## Films with (110) faces: calculated mean nearest-neighbour distance and net spin moment per atom

We report the mean nearest-neighbour distance and net spin moment per atom of 14 films with (110) faces, calculated at the PBE level with the unnamed code.

```
crystal          crystal structure                     film  mean nearest-neighbour distance (Å)  net moment per atom (μB)
MnFe2Co3(110)                    –  12 Å, Mn at the surface                                 2.42                     2.327
Ti2AlHg(110)                     –   8 Å, Hg at the surface                                 2.82                     0.087
TiZn2Ni2Au(110)               P4mm                    8.4 Å                                 2.51                     0.021
Co(110)                        fcc                    6.2 Å                                 2.39                     1.756
FePd3(110)                    Pmmm                    4.5 Å                                 2.59                     1.050
Fe2PdPt(110)                  Pmmm                    4.4 Å                                 2.54                     1.754
FeCo(110)                CsCl type                    4.0 Å                                 2.37                     2.263
NiPt(110)                   P4/mmm                    7.7 Å                                 2.59                     0.526
Hf2Fe3Co5(110)                   –  10 Å, Hf at the surface                                 2.43                     1.356
FeNi(110)                   P4/mmm                    7.0 Å                                 2.47                     1.713
Fe2NiRu(110)                P4/mmm                    8.4 Å                                 2.46                     1.716
Fe3Si(110)                   Fm-3m                    9.9 Å                                 2.41                     1.423
CoAu(110)                   P4/mmm                    3.9 Å                                 2.49                     1.007
ScTaCo2(110)                P4/mmm                   10.9 Å                                 2.56                     0.184
```

In broad terms, the net spin moment per atom tends to be smaller where the mean nearest-neighbour distance is larger. Fe2PdPt(110) and Hf2Fe3Co5(110) run counter to this tendency. The mean nearest-neighbour distance of Fe2PdPt(110) (2.54 Å) exceeds that of Hf2Fe3Co5(110) (2.43 Å), whereas the net spin moment per atom of Fe2PdPt(110) (1.754 μB) is larger than that of Hf2Fe3Co5(110) (1.356 μB). The tendency is broken too by FePd3(110) relative to TiZn2Ni2Au(110): despite the larger mean nearest-neighbour distance of FePd3(110) (2.59 Å, against 2.51 Å for TiZn2Ni2Au(110)), the net spin moment per atom of FePd3(110) (1.050 μB) is larger than that of TiZn2Ni2Au(110) (0.021 μB). The mean nearest-neighbour distance of MnFe2Co3(110) (2.42 Å) is very close to that of Hf2Fe3Co5(110) (2.43 Å), whereas their net spin moments per atom are distinctly different, at 2.327 μB and 1.356 μB respectively. Values of the mean nearest-neighbour distance range from 2.37 Å for FeCo(110) to 2.82 Å for Ti2AlHg(110).